The following table holds calculated mean nearest-neighbour distance and surface energy for 10 films with (110) faces. We run all calculations with MEAM in LAMMPS.

| crystal | crystal structure | film | mean nearest-neighbour distance (Å) | surface energy (J/m²) |
|---|---|---|---|---|
| Mo(110) | bcc | 6.7 Å | 2.7250 | 2.844 |
| Ni(110) | fcc | 8.6 Å | 2.4452 | 2.182 |
| FeCo(110) | CsCl type | 6.0 Å | 2.4462 | 2.494 |
| Pd(110) | fcc | 9.6 Å | 2.6745 | 1.728 |
| CoPd(110) | Pmmm | 6.4 Å | 2.5400 | 1.725 |
| Ni3Pd(110) | Pmmm | 4.1 Å | 2.4836 | 1.512 |
| FePt(110) | P4/mmm | 9.5 Å | 2.6041 | 2.762 |
| Fe(110) | bcc | 4.0 Å | 2.4312 | 2.344 |
| AlN(110) | zinc blende | 4.7 Å | 1.8713 | 1.804 |
| NiPd(110) | P4/mmm | 9.4 Å | 2.5893 | 1.716 |

Across the table, mean nearest-neighbour distance and surface energy vary without a clear pattern between them.